**Computed ionisation energy, electron affinity and surface energy of films with (001) faces that contain tellurium**

Below are 11 films with (001) faces that contain tellurium. Their ionisation energy, electron affinity and surface energy come from calculations with PBEsol, run in VASP 6.6.1.

| crystal | crystal structure | film | ionisation energy (eV) | electron affinity (eV) | surface energy (J/m²) |
|---|---|---|---|---|---|
| BaTeO3(001) | P2_1/m | 13.5 Å | 5.14 | 2.720 | 0.19 |
| LiScTe4(001) | P2_1/c | 7.0 Å | 4.86 | 4.294 | 0.19 |
| PbTe(001) | rock salt | 12.9 Å | 4.61 | 3.603 | 0.22 |
| GeTe(001) | rock salt | 4.3 Å | 4.35 | 4.008 | 0.27 |
| PdTe2(001) | Pa-3 | 6.6 Å | 4.90 | 4.706 | 0.35 |
| Pb3Te2Se(001) | Immm | 13.4 Å | 4.59 | 4.282 | 0.37 |
| Pb3TeSe2(001) | Immm | 13.2 Å | 4.63 | 3.890 | 0.39 |
| Pb4TeSe2S(001) | C2/m | 14.2 Å | 5.31 | 4.304 | 0.48 |
| RuSbTe(001) | P2_1/c | 6.1 Å | 4.68 | 4.653 | 0.95 |
| RuTe2(001) | Pa-3 | 9.6 Å | 4.83 | 4.394 | 1.04 |
| RhAsTe(001) | P2_13 | 15.4 Å | 4.87 | 4.779 | 1.06 |

A useful pair is PdTe2(001) and RhAsTe(001). Their electron affinity is almost equal (4.706 eV and 4.779 eV), but the surface energy is 0.35 J/m² for PdTe2(001) and 1.06 J/m² for RhAsTe(001). Most crystals with a larger electron affinity also have a higher surface energy. This is a tendency, not a strict rule. LiScTe4(001) and Pb3TeSe2(001) go against this tendency. LiScTe4(001) has the larger electron affinity of the two (4.294 eV and 3.890 eV), but its surface energy of 0.19 J/m² is lower than that of Pb3TeSe2(001), which is 0.39 J/m².